This table gives calculated values of the minimum optical phonon frequency, volume per atom, density and melting point for 7 crystals of space group Cmcm. The calculations used r2SCAN as implemented in VASP 6.6.1. A machine-learned potential gave a first melting point, which was then corrected to r2SCAN.

```
crystal  min. optical phonon at Γ (cm⁻¹)  volume per atom (Å³)  density (g/cm³)  melting point (K)
YAg                                 88.7                24.617             6.64            1193.78
CaSi                               151.9                23.768             2.38            1595.40
HfAl                                92.1                18.706             9.12            1876.37
HfPt                                89.8                18.543            16.73            2237.82
ScSi                               191.9                18.130             3.35            2113.82
MoB                                201.0                10.330             8.58            2708.85
VB                                 283.5                 8.989             5.70            2983.05
```

- Of the crystals in the table, VB has the highest minimum optical phonon frequency at 283.5 cm⁻¹, and YAg has the lowest, at 88.7 cm⁻¹.
- As a rule, a larger volume per atom goes with a lower minimum optical phonon frequency, though the pattern is not strict.
- One counterexample is CaSi, whose volume per atom of 23.768 Å³ is larger than that of HfPt (18.543 Å³), although its minimum optical phonon frequency, 151.9 cm⁻¹, is higher than the 89.8 cm⁻¹ of HfPt.